The volume per atom, formation energy and density of states near the Fermi level of 7 crystals that contain silicon were calculated with PBEsol in VASP 6.6.1 and are gathered in the table that follows. The column of mean atomic masses is derived from the formulas and is independent of the calculations.

| crystal | structure | volume per atom (Å³) | formation energy (eV/atom) | mean atomic mass (u) | DOS within 0.2 eV of the Fermi level (states/eV per atom) |
|---|---|---|---|---|---|
| TiSiN2 | P4/nmm | 8.8 | -1.0281 | 25.99 | 0.39 |
| YMn2Si2 | I4/mmm | 15.1 | -0.6790 | 50.99 | 0.52 |
| Ti2CoWSi4 | Pm | 13.6 | -0.4700 | 56.36 | 0.53 |
| Si2Sn | antifluorite | 22.6 | 0.6906 | 58.29 | 0.60 |
| Si3Ge4Sn | P3m1 | 22.9 | 0.0671 | 61.69 | 0.05 |
| NiPdSi | half-Heusler | 14.1 | -0.2072 | 64.40 | 0.59 |
| ZrW2Si2 | I4/mmm | 16.3 | -0.2913 | 103.01 | 0.79 |

The volume per atom ranges from 8.8 Å³ for TiSiN2 to 22.9 Å³ for Si3Ge4Sn. On the whole, the formation energy follows the volume per atom. Where the volume per atom is larger, the formation energy is usually higher too. Among the crystals that break the pattern are YMn2Si2 and Ti2CoWSi4, where a larger volume per atom for YMn2Si2 (15.1 Å³ against 13.6 Å³) goes with a lower formation energy (-0.6790 eV/atom against -0.4700 eV/atom).